**Calculated volume per atom and Poisson's ratio of crystals of space group P-62m**

For 12 crystals of space group P-62m, the table gives the volume per atom and Poisson's ratio as calculated with PET-OMat-S in UPET 0.3.1.

```
crystal      volume per atom (Å³)  Poisson's ratio
ThPtPb                     24.870           0.3487
YAlPt                      19.910           0.3537
ZrHfAl2Au2                 18.610           0.3068
Li6CoSn2                   17.871           0.2654
HfTiSi                     17.278           0.2708
Ti3Nb3SiGe2                16.403           0.2748
Mo6As5P                    15.986           0.2448
NbMoSi                     15.592           0.2719
Ta6Si2B                    15.523           0.2610
Ti3Pt3Si2Ge                15.441           0.3378
RuMoSi                     14.149           0.3128
CoPdSi                     12.678           0.3268
```

Across the table, the Poisson's ratio gives no clear indication of the volume per atom.